Mean nearest-neighbour distance and surface energy of films that contain nickel

For 15 films that contain nickel I calculated the mean nearest-neighbour distance and surface energy with SevenNet-l3i5, using SevenNet 0.13.0, and collected the results below.

| crystal | crystal structure | film | mean nearest-neighbour distance (Å) | surface energy (J/m²) |
|---|---|---|---|---|
| CaZrNi2Sb2(11-20) | R3m | 4.3 Å | 2.557 | 1.03 |
| NiS(11-20) | R3m | 18.8 Å | 2.223 | 0.32 |
| Ni5Pt(100) | C2/m | 6.1 Å | 2.500 | 2.24 |
| FeNi3(100) | Pmmn | 8.0 Å | 2.462 | 2.01 |
| Co2NiSi6(100) | Immm | 5.7 Å | 2.310 | 1.53 |
| NiGe(100) | Pnma | 5.4 Å | 2.346 | 1.14 |
| Ni2Pt(10-11) | P-3m1 | 4.3 Å | 2.344 | 1.88 |
| Ni3Pd2(001) | C2/m | 10.9 Å | 2.481 | 2.02 |
| CrNi3(11-20) | P-6m2 | 4.9 Å | 2.407 | 2.55 |
| Hf2NiRu(110) | Heusler | 11.4 Å | 2.670 | 1.15 |
| CoNiSi4(110) | I4_1/amd | 3.8 Å | 2.270 | 1.47 |
| NiPdSi2(100) | Pmn2_1 | 11.9 Å | 2.323 | 1.44 |
| NiRu(110) | P4/mmm | 7.3 Å | 2.555 | 2.29 |
| NiPdGe2(010) | Pmc2_1 | 12.0 Å | 2.413 | 1.37 |
| NiSi(001) | Pnma | 13.8 Å | 2.289 | 1.68 |

The surface energy runs from 0.32 J/m² for NiS(11-20) up to 2.55 J/m² for CrNi3(11-20). There is no clear trend linking mean nearest-neighbour distance to surface energy among these crystals.